The table below lists the net spin moments per atom of 8 crystals of space group Fm-3m, as they were calculated with r2SCAN in VASP 6.6.1. All structures used here had first been relaxed with PBE+U. Unlike the other columns, the mean atomic mass was not calculated but taken from the chemical formula.

```
crystal    net moment per atom (μB)  mean atomic mass (u)
Sr2MnReO6                     0.558                 51.24
Mn6PbO8                       1.732                 44.32
V3PbO4F6                      0.214                 38.43
Ca2HfMnO6                     0.000                 40.96
Rb2CrTlF6                     0.300                 54.13
Ba2MnReO6                     0.553                 61.18
Cs2KNiF6                      0.300                 47.76
Tl3NiF6                       0.100                 78.58
```

The net spin moment per atom ranged from 0.000 μB for Ca2HfMnO6 to 1.732 μB for Mn6PbO8. No clear relation between the mean atomic mass and the net spin moment per atom appeared in this table.